Crystals that contain nickel: density, mean nearest-neighbour distance and formation energy

This table gives calculated density, mean nearest-neighbour distance and formation energy of 9 crystals that contain nickel. The calculations were done with r2SCAN in the unnamed code.

| crystal | density (g/cm³) | mean nearest-neighbour distance (Å) | formation energy (eV/atom) |
|---|---|---|---|
| NiAg5Sn2 (Pm) | 9.790 | 2.82 | 0.07 |
| InNi2Bi (P4mm) | 10.329 | 2.56 | 0.17 |
| FeNi2Ir3 (P3m1) | 16.575 | 2.50 | 0.19 |
| GaNi4Sn2Sb (I4/mmm) | 8.132 | 2.50 | 0.15 |
| Ti2NiPdSi2 (P2_1/m) | 6.346 | 2.41 | -0.87 |
| Li3CoNi5Ge3 (Imm2) | 7.441 | 2.41 | -0.28 |
| NiIrGe2 (Pmc2_1) | 11.357 | 2.39 | -0.31 |
| Co2NiRuSi8 (Cmmm) | 5.275 | 2.31 | -0.38 |
| Ni3S4 (Fd-3m) | 4.880 | 2.20 | -0.50 |

- No crystal in the table exceeds the density of FeNi2Ir3, 16.575 g/cm³, and none falls below that of Ni3S4, 4.880 g/cm³.
- A higher density tends to come with a higher formation energy.
- Compare NiIrGe2 and GaNi4Sn2Sb. With 11.357 g/cm³, the density of NiIrGe2 is higher than the 8.132 g/cm³ of GaNi4Sn2Sb, yet its formation energy, -0.31 eV/atom, is lower than 0.15 eV/atom.